Distance to the site's neighbours and change in volume per atom in point defects in crystals that contain oxygen

Listed here are 15 point defects in crystals that contain oxygen with their distance to the site's neighbours and change in volume per atom, as calculated with PBEsol in VASP.

```
crystal,crystal structure,defect,mean distance to neighbours (Å),change in volume (%)
Li3PO4,Pmn2_1,"F-doped, cell of 32 atoms",1.80,2.529
W3MoO12,P4,"N-doped, cell of 32 atoms",1.81,0.624
SrTiO3,I4/mcm,"Ni-doped, cell of 40 atoms",1.90,-1.467
WMoO6,P4cc,"Nb-doped, cell of 32 atoms",1.93,4.560
ZrTaPb2O6,P4/mmm,8.33% N,1.93,0.615
AlGaCu2O4,P-3m1,"Zn-doped, −3% biaxial strain in the (0001) plane, cell of 32 atoms",1.95,0.892
MgZnO2,P3m1,16.7% N,2.00,0.212
Ta2O5,Pmmn,25% Hf,2.06,2.485
Ba2TiSnO6,Amm2,"Zr-doped, cell of 40 atoms",2.08,1.260
PtRhO4,Cmmm,"Bi-doped, cell of 24 atoms",2.13,5.135
Hf2N2O,C2/m,16.7% C,2.13,0.652
BaTiO3,R3m,14.3% In,2.14,1.969
TiNiO3,R-3,"In-doped, cell of 40 atoms",2.17,1.208
Zr2HfTiO8,Pm,"Cl-doped, cell of 24 atoms",2.54,-1.131
LaLuO3,Pnma,4.17% Cl,2.67,3.034
```

No crystal here exceeds the distance to the site's neighbours of LaLuO3 with 4.17% Cl, which is 2.67 Å, and none falls below that of F-doped Li3PO4, which is 1.80 Å. Between distance to the site's neighbours and change in volume per atom there is no evident link in these data. Ni-doped SrTiO3 and Nb-doped WMoO6 have nearly the same distance to the site's neighbours, 1.90 Å and 1.93 Å, but clearly different changes in volume per atom: -1.467 % and 4.560 %.